# Crystals that contain tellurium: band gap and effective electron mass

For 16 crystals that contain tellurium we calculated band gap and effective electron mass with LDA, using SIESTA 5.4.2, and collected the results in the table. Before these calculations, the structures were relaxed with PBE. The mean atomic mass needs no calculation, since the formula already fixes it.

| crystal | band gap (eV) | mean atomic mass (u) | electron mass (mₑ) |
|---|---|---|---|
| Mg3Cd3TeS5 (P31m) | 1.536 | 58.17 | 0.16 |
| Ge6Sn3Te3Se2S4 (Cm) | 0.397 | 81.16 | 0.21 |
| Bi2Sb2Te5Se (Cm) | 0.402 | 137.85 | 0.12 |
| Pb8Te3Se4S (P3m1) | 0.919 | 149.27 | 0.41 |
| Mg4Te2SeS (I4/mmm) | 0.866 | 57.93 | 0.24 |
| Mg2Cd3Te4S (Cm) | 0.990 | 92.83 | 0.10 |
| Mg3Cd3Te5S (P31m) | 1.148 | 90.02 | 0.11 |
| Mg2Pb2TeSe3 (P3m1) | 1.456 | 103.44 | 0.65 |
| MgZnCd2Te4 (Cm) | 0.868 | 103.11 | 0.08 |
| In4Te2SeS (Cm) | 0.452 | 103.19 | 0.78 |
| BaPt2Te3 (P4_12_12) | 0.638 | 151.72 | 0.89 |
| Mg4Te2SeS (Imm2) | 0.834 | 57.93 | 0.24 |
| LiAuTe (Fddd) | 1.264 | 110.50 | 0.37 |
| NaLiAg2Te2 (P-3m1) | 0.419 | 83.48 | 0.06 |
| Mg8Te3Se4S (P3m1) | 1.399 | 57.82 | 0.20 |
| NaLiCu2Te2 (P-3m1) | 0.741 | 68.70 | 0.09 |

Mg3Cd3TeS5 tops the table in band gap with 1.536 eV, while Ge6Sn3Te3Se2S4 comes last with 0.397 eV. Knowing the band gap of a crystal in this table tells little about its mean atomic mass. Of the crystals in the table, 8 contain magnesium. Their mean band gap is 1.137 eV, and that of the others is 0.654 eV.